For 17 crystals that contain antimony, the formation energy and volume per atom were calculated with r2SCAN using GPAW. The values are given below. Unlike the other columns, the mean atomic mass is taken from the formula rather than from the calculations.

```
crystal       structure  mean atomic mass (u)  formation energy (eV/atom)  volume per atom (Å³)
BiSb                R3m                   165                       −0.01                  34.1
GaIn2Sb3           Imm2                   111                       −0.24                  32.7
In3CuSb2Te2       P-4m2                   113                       −0.30                  32.5
Ge2Sb2Te4Se          Cm                   109                       −0.06                  31.1
Ga3In3Sb5As          Cm                   103                       −0.25                  30.6
Al2GaInSb4           Cm                    91                       −0.25                  30.5
AuSb4            I4_1/a                   137                        0.18                  29.0
In3SbP2            P3m1                    88                       −0.29                  28.6
CdSiSbAs     I2_12_12_1                    84                       −0.07                  27.0
Ga3In2SbAs4          Cm                    86                       −0.38                  26.1
Al4SbP3            Amm2                    40                       −0.57                  22.6
Li2AgSb           F-43m                    61                       −0.50                  18.2
Ti2FeCoSb2          R3m                    76                       −0.50                  17.3
WMoSbAsP2            Cm                    90                       −0.14                  17.1
KSbO3               R-3                    42                       −1.81                  15.3
Ag6SbAsO8           P23                    61                       −0.68                  15.0
SbO2               C2/c                    51                       −1.53                  12.8
```

On the whole, volume per atom increases along with mean atomic mass: where the mean atomic mass is higher, the volume per atom is usually larger too. Exceptions exist, such as Ag6SbAsO8 compared with Al4SbP3. The mean atomic mass of Ag6SbAsO8 (61 u) is higher than that of Al4SbP3 (40 u), but its volume per atom (15.0 Å³) is smaller than 22.6 Å³. The mean volume per atom is 14.4 Å³ for the 3 crystals that contain oxygen and 27.0 Å³ for all others in the table.